## Computed electron affinity, band gap and ionisation energy for films that contain tellurium

The following table presents calculated values of the electron affinity, band gap and ionisation energy for 13 films that contain tellurium. The calculations were performed in GPAW with WC. Structural relaxation had been carried out beforehand with PBEsol, and the resulting structures were used without further change.

```json
[
  {"crystal": "Zn2TeS(11-20)", "crystal structure": "R3m", "film": "4.0 Å", "electron affinity (eV)": 2.8, "band gap (eV)": 2.89, "ionisation energy (eV)": 5.7},
  {"crystal": "TeO2(101)", "crystal structure": "P4_12_12", "film": "4.1 Å", "electron affinity (eV)": 3.3, "band gap (eV)": 2.03, "ionisation energy (eV)": 5.3},
  {"crystal": "MgZnTe2(11-20)", "crystal structure": "P3m1", "film": "6.6 Å", "electron affinity (eV)": 3.3, "band gap (eV)": 2.28, "ionisation energy (eV)": 5.6},
  {"crystal": "Sb4Te3Se3(010)", "crystal structure": "C2/m", "film": "4.2 Å", "electron affinity (eV)": 3.5, "band gap (eV)": 1.32, "ionisation energy (eV)": 4.9},
  {"crystal": "Mg3HgTe2S2(11-20)", "crystal structure": "P3m1", "film": "10.8 Å", "electron affinity (eV)": 3.8, "band gap (eV)": 1.51, "ionisation energy (eV)": 5.3},
  {"crystal": "SnPbTe2(11-20)", "crystal structure": "R-3m", "film": "9.0 Å", "electron affinity (eV)": 3.8, "band gap (eV)": 0.69, "ionisation energy (eV)": 4.5},
  {"crystal": "Mg2ZnHg2Te5(010)", "crystal structure": "Cm", "film": "9.0 Å", "electron affinity (eV)": 3.9, "band gap (eV)": 1.46, "ionisation energy (eV)": 5.3},
  {"crystal": "Ge3TeSeS(11-20)", "crystal structure": "P3m1", "film": "7.9 Å", "electron affinity (eV)": 4.0, "band gap (eV)": 0.76, "ionisation energy (eV)": 4.7},
  {"crystal": "CdTe(10-10)", "crystal structure": "wurtzite", "film": "11.9 Å", "electron affinity (eV)": 4.0, "band gap (eV)": 1.28, "ionisation energy (eV)": 5.3},
  {"crystal": "HgCdTe2(11-20)", "crystal structure": "R3m", "film": "9.2 Å", "electron affinity (eV)": 4.0, "band gap (eV)": 1.01, "ionisation energy (eV)": 5.0},
  {"crystal": "Sb4Te5Se(010)", "crystal structure": "C2/m", "film": "8.5 Å", "electron affinity (eV)": 4.2, "band gap (eV)": 0.59, "ionisation energy (eV)": 4.8},
  {"crystal": "Mg3Te2S(11-20)", "crystal structure": "P-3m1", "film": "10.0 Å", "electron affinity (eV)": 4.3, "band gap (eV)": 0.44, "ionisation energy (eV)": 4.8},
  {"crystal": "InTe(110)", "crystal structure": "C2/m", "film": "8.3 Å", "electron affinity (eV)": 4.6, "band gap (eV)": 0.40, "ionisation energy (eV)": 5.0}
]
```

The highest ionisation energy in the table belongs to Zn2TeS(11-20), at 5.7 eV, while the lowest is that of SnPbTe2(11-20), at 4.5 eV. Crystals with a larger band gap tend to have a higher ionisation energy as well, although the relation is not strict. Compared with InTe(110), Ge3TeSeS(11-20) has the larger band gap (0.76 eV against 0.40 eV) and nevertheless the lower ionisation energy (4.7 eV against 5.0 eV), contrary to the tendency. The mean ionisation energy is 5.5 eV for the 3 crystals that contain zinc and 5.0 eV for those that do not.